# Crystals of three elements: elastic constant C44, elastic constant C12 and elastic constant C11

The workflow computed elastic constant C44, elastic constant C12 and elastic constant C11 for 10 crystals of three elements. It used BLYP as the method and SIESTA as the program. The results are collected in the following table.

| crystal | structure | C44 (GPa) | C12 (GPa) | C11 (GPa) |
|---|---|---|---|---|
| BaTiO3 | cubic perovskite | 115 | 96.4 | 251.0 |
| ZrRuC | P-62m | 108 | 151.9 | 344.7 |
| CaZrSb2 | R-3m | 36 | 27.5 | 87.6 |
| TiSiO4 | F-43m | 33 | 94.5 | 128.0 |
| MgTiN2 | P3m1 | 15 | 301.2 | 128.2 |
| CaZrP2 | R-3m | 57 | 37.7 | 143.8 |
| Al4AsP3 | R3m | 42 | 39.2 | 140.2 |
| Cs2HI | P4/mbm | 3 | 6.4 | 18.6 |
| Mg3ZnN | Pm-3m | 59 | 46.5 | 128.8 |
| Cs2IF | P4/mbm | 2 | 7.3 | 18.9 |

For ZrRuC, the elastic constant C11 is 344.7 GPa. No other crystal in the table reaches this value. At the other end, Cs2HI has the lowest elastic constant C11, 18.6 GPa. Crystals with a higher elastic constant C11 mostly have a higher elastic constant C44 as well. Compare MgTiN2 with CaZrSb2. The elastic constant C11 is 128.2 GPa for MgTiN2 and 87.6 GPa for CaZrSb2, so it is higher for MgTiN2. The elastic constant C44 is 15 GPa for MgTiN2 and 36 GPa for CaZrSb2, which is lower for MgTiN2.